Crystals of space group Cmmm compared by density and mean nearest-neighbour distance

The values below are calculated with r2SCAN in the unnamed code and cover the density and mean nearest-neighbour distance of 9 crystals of space group Cmmm. Unlike the other columns, the mean atomic mass comes directly from the formula rather than from the calculations.

```
crystal    mean atomic mass (u)  density (g/cm³)  mean nearest-neighbour distance (Å)
NiCu9Pt2                  85.06           11.700                                 2.52
ZrHf3O8                   62.89            9.638                                 2.19
Hf3NbO8                   63.03            9.813                                 2.17
Hf3TiO8                   59.28            9.460                                 2.14
Hf3GeO8                   61.34            9.819                                 2.13
Ti3NbO8                   30.37            5.321                                 2.09
AlGa4InN6                 42.06            7.108                                 2.07
LuWO4                     70.47            9.341                                 1.99
NbGe3O8                   36.57            6.351                                 1.96
```

A larger mean nearest-neighbour distance largely goes together with a higher density, though not for every pair of crystals. ZrHf3O8 departs from this trend: its mean nearest-neighbour distance is larger than that of Hf3GeO8 (2.19 Å against 2.13 Å), yet its density is lower (9.638 g/cm³ against 9.819 g/cm³).